For 9 crystals that contain aluminium, the volume per atom, estimated Vickers hardness and bulk modulus were calculated with PET-MAD-S 1.6, using UPET. The results are gathered in the table below. The column with the mean atomic mass is not calculated. Its values follow from the formula of each crystal.

| crystal | structure | volume per atom (Å³) | estimated Vickers hardness (GPa) | mean atomic mass (u) | bulk modulus (GPa) |
|---|---|---|---|---|---|
| Al3In2Sb5 | Imm2 | 31.56 | 4 | 91.94 | 47.4 |
| AlGa6InSb6As2 | Imm2 | 28.24 | 4 | 90.03 | 49.9 |
| AlGaIn4As6 | Cm | 26.46 | 4 | 83.79 | 58.9 |
| Al3In3Sb2AsP3 | P1 | 25.96 | 5 | 69.73 | 59.4 |
| AlIn4SbAsP3 | Pm | 26.84 | 4 | 77.59 | 59.9 |
| Al5Sb2P3 | Cm | 23.76 | 6 | 47.14 | 65.8 |
| AlGa5As3P3 | Cm | 21.53 | 7 | 57.77 | 71.5 |
| Al3AsP2 | C222_1 | 21.29 | 7 | 36.30 | 75.1 |
| Al3Ga2InP5N | Cm | 19.32 | 7 | 42.01 | 85.9 |

If we compare the volume per atom with the bulk modulus, we see a general tendency for a larger volume per atom to come with a lower bulk modulus. The tendency is not without exceptions. Compare AlIn4SbAsP3 with AlGaIn4As6: the volume per atom of AlIn4SbAsP3, 26.84 Å³, is larger than the 26.46 Å³ of AlGaIn4As6, and yet the bulk modulus of AlIn4SbAsP3, 59.9 GPa, is higher than that of AlGaIn4As6, 58.9 GPa. The bulk modulus ranges from 47.4 GPa for Al3In2Sb5 to 85.9 GPa for Al3Ga2InP5N. The 6 crystals that contain phosphorus have a mean bulk modulus of 69.6 GPa, while the others average 52.1 GPa.

These results do not establish that each crystal can be made. A few of them exist only as entries on paper.